### Density, maximum zone-centre phonon frequency without LO shift and longitudinal speed of sound for a set of crystals that contain rhodium

Calculations with MACE 0.3.16 at the MACE-MPA-0 level have now been completed for 11 crystals that contain rhodium, and the table gives their density, maximum zone-centre phonon frequency without LO shift and longitudinal speed of sound. Only the mean atomic mass does not come from the calculations, since it follows directly from the formula.

| crystal | structure | density (g/cm³) | mean atomic mass (u) | max. phonon at Γ, no LO shift (cm⁻¹) | longitudinal speed of sound (km/s) |
|---|---|---|---|---|---|
| Ta3Co5Rh2Ru2 | Pmm2 | 12.83 | 103.8 | 225.6 | 5.75 |
| CuRh | Pmma | 10.46 | 83.2 | 226.0 | 4.84 |
| Rh6WMo | P-6m2 | 12.99 | 112.2 | 226.8 | 6.29 |
| Co2RhW | P4/mmm | 13.24 | 101.2 | 254.2 | 6.10 |
| Ni2Rh | CdI2 type | 9.93 | 73.4 | 261.1 | 6.02 |
| AlCo2Rh | Pmmm | 8.33 | 61.9 | 291.3 | 5.82 |
| NbAlCoRh | P4mm | 8.36 | 70.4 | 304.6 | 6.16 |
| Al2CuRh2 | P3m1 | 7.00 | 64.7 | 330.1 | 5.22 |
| Ti2Al3Rh | Pmm2 | 5.03 | 46.6 | 338.4 | 6.48 |
| TiAlCoRh | P4mm | 7.34 | 59.2 | 351.5 | 6.31 |
| V4Fe7RhSi4 | P-43m | 7.49 | 50.6 | 387.9 | 7.64 |

Crystals with a higher maximum zone-centre phonon frequency without LO shift mostly have a higher longitudinal speed of sound as well, though not in every case. Against this trend, Al2CuRh2 has a higher maximum zone-centre phonon frequency without LO shift than Rh6WMo (330.1 cm⁻¹ and 226.8 cm⁻¹), but its longitudinal speed of sound of 5.22 km/s is lower than the 6.29 km/s of Rh6WMo. Close in maximum zone-centre phonon frequency without LO shift, at 226.0 cm⁻¹ and 226.8 cm⁻¹, CuRh and Rh6WMo still lie well apart in longitudinal speed of sound, with 4.84 km/s and 6.29 km/s.